**Poisson's ratio and lattice parameter a of crystals of space group I4/mmm that contain nitrogen**

The values in the table were obtained from SevenNet-0 calculations in SevenNet and cover the Poisson's ratio and lattice parameter a of 15 crystals of space group I4/mmm that contain nitrogen.

| crystal | Poisson's ratio | a (Å) |
|---|---|---|
| Sr2TiN2Cl2 | 0.229 | 4.070 |
| Zr2N2O | 0.403 | 4.026 |
| Sr2TiN2F2 | 0.297 | 4.014 |
| Hf2N2O | 0.407 | 3.971 |
| Y4AlN5 | 0.254 | 3.418 |
| Zr4HfC2N3 | 0.286 | 3.285 |
| AlIn4N5 | 0.308 | 3.267 |
| Zr4TiC2N3 | 0.272 | 3.256 |
| Zr4CrC2N3 | 0.283 | 3.255 |
| Zr2HfN3 | 0.334 | 3.246 |
| Zr3Hf2N5 | 0.338 | 3.241 |
| Sc3In2N5 | 0.277 | 3.240 |
| Hf2Nb3N5 | 0.344 | 3.150 |
| Sc4AlN5 | 0.257 | 3.147 |
| HfTi2N3 | 0.313 | 3.093 |

Comparing the Poisson's ratio with the lattice parameter a gave no clear pattern for the crystals in the table. A mean Poisson's ratio of 0.337 was found for the 6 crystals that contain hafnium, and one of 0.287 for all others. In this set, the Poisson's ratio was highest for Hf2N2O, with 0.407, and lowest for Sr2TiN2Cl2, with 0.229.